Here are 18 crystals that contain palladium. We calculated their density of states near the Fermi level and mean nearest-neighbour distance with PBE, using VASP 6.6.1. Don't count the mean atomic mass as a result. It comes from the formula alone.

| crystal | DOS within 0.2 eV of the Fermi level (states/eV per atom) | mean nearest-neighbour distance (Å) | mean atomic mass (u) |
|---|---|---|---|
| Ni7Pd (Fm-3m) | 1.7 | 2.5355 | 64.66 |
| CoNiPdPt (Cmmm) | 1.3 | 2.5668 | 104.78 |
| PdRu (CsCl type) | 1.1 | 2.6749 | 103.75 |
| Co5NiPd (Cm) | 1.1 | 2.4705 | 65.68 |
| Mn2Fe2Ni3Pd (Pmmm) | 1.1 | 2.5380 | 63.01 |
| Co3PdPt2 (P3m1) | 1.0 | 2.5669 | 112.23 |
| PdMoGe (P-62m) | 0.9 | 2.5134 | 91.67 |
| MnFe2Pd3 (P4/mmm) | 0.7 | 2.6892 | 80.98 |
| PdS (NiAs type) | 0.5 | 2.5452 | 69.24 |
| YPd2Sb2 (P4/nmm) | 0.5 | 2.7727 | 109.05 |
| LuGa2Pd (Cmmm) | 0.5 | 2.6409 | 105.21 |
| PdPtPbSb (P3m1) | 0.5 | 2.7780 | 157.62 |
| AgAu2Pd (P-6m2) | 0.4 | 2.8723 | 152.06 |
| In2Au6PdBi (P3m1) | 0.4 | 2.8002 | 172.69 |
| GaAg3Pd3Sb (R3m) | 0.4 | 2.7303 | 104.29 |
| Zn2AuPd (Heusler) | 0.3 | 2.7076 | 108.54 |
| NiPdGe2 (Pmc2_1) | 0.3 | 2.4243 | 77.59 |
| PdIrSi2 (Pmc2_1) | 0.2 | 2.4285 | 88.70 |

Now compare the mean nearest-neighbour distance with the mean atomic mass. A larger mean nearest-neighbour distance mostly comes with a higher mean atomic mass. But look at GaAg3Pd3Sb and Co3PdPt2. GaAg3Pd3Sb has the larger mean nearest-neighbour distance, 2.7303 Å against 2.5669 Å. Yet its mean atomic mass is lower: 104.29 u against 112.23 u. The mean nearest-neighbour distance of YPd2Sb2 is 2.7727 Å. For PdPtPbSb it's 2.7780 Å. Almost the same. But the mean atomic mass is 109.05 u for one and 157.62 u for the other. For the mean nearest-neighbour distance, the two ends are AgAu2Pd at 2.8723 Å and NiPdGe2 at 2.4243 Å.